The following table gives the density, volume per atom and minimum direct gap of 10 crystals with the cubic perovskite structure. The values are results of r2SCAN calculations carried out in VASP 6.6.1. The mean atomic mass is not a calculated result. It follows directly from the chemical formula.

```
crystal,mean atomic mass (u),density (g/cm³),volume per atom (Å³),minimum direct gap (eV)
CaTlBr3,96.83,4.49,35.8,4.16
RbGeBr3,79.56,4.00,33.0,0.57
BaCeO3,65.09,6.17,17.5,2.64
MgAuF3,55.65,7.64,12.1,1.10
LaYO3,55.16,5.79,15.8,2.53
ZrSnO3,51.59,6.01,14.3,2.10
LaGaO3,51.33,7.28,11.7,4.13
LiCdCl3,45.14,2.72,27.6,3.42
MgSnO3,38.20,5.02,12.6,2.87
RbCaF3,36.51,3.42,17.7,7.52
```

Sorting the table by density shows the volume per atom decreasing for the most part. BaCeO3 and MgSnO3 do not fit the pattern. With 6.17 g/cm³, BaCeO3 has a higher density than MgSnO3 with 5.02 g/cm³, yet the volume per atom of BaCeO3 (17.5 Å³) is larger than that of MgSnO3 (12.6 Å³). Density is mean atomic mass over volume per atom, so the heavier atoms of BaCeO3 (65.09 u against 38.20 u for MgSnO3) account for its higher density, even though its volume per atom is larger.